The table lists the maximum zone-centre phonon frequency without LO shift, minimum optical phonon frequency and entropy at 298 K of 10 crystals that contain gallium, calculated with PBEsol in VASP 6.6.1.

| crystal | max. phonon at Γ, no LO shift (cm⁻¹) | min. optical phonon at Γ (cm⁻¹) | entropy at 298 K (J/(K·mol of atoms)) |
|---|---|---|---|
| Ga2Se3 (R-3c) | 221.9 | 52.9 | 38.06 |
| ScGaCu2 (Heusler) | 262.7 | 121.8 | 35.34 |
| ScGaAsP (R3m) | 332.7 | 45.0 | 32.15 |
| Ga2BiP (I-42d) | 342.4 | 45.9 | 36.02 |
| AlGa2InAs4 (P-42m) | 348.2 | 57.6 | 33.53 |
| LiGa2Pd (Heusler) | 357.6 | 147.4 | 33.62 |
| Ga2CdS4 (I-4) | 359.4 | 81.3 | 30.49 |
| Li2GaPd (F-43m) | 425.4 | 158.9 | 28.04 |
| Li2GaPt (F-43m) | 433.0 | 154.8 | 28.39 |
| GaInO3 (P6_3/mmc) | 648.4 | 82.2 | 19.36 |

The maximum zone-centre phonon frequency without LO shift mostly decreases as the entropy at 298 K increases. The trend does not hold for LiGa2Pd and ScGaAsP. Although the entropy at 298 K of LiGa2Pd is higher (33.62 J/(K·mol of atoms) compared with 32.15 J/(K·mol of atoms)), its maximum zone-centre phonon frequency without LO shift is higher, at 357.6 cm⁻¹ against 332.7 cm⁻¹. Values of the entropy at 298 K lie between 19.36 J/(K·mol of atoms), for GaInO3, and 38.06 J/(K·mol of atoms), for Ga2Se3.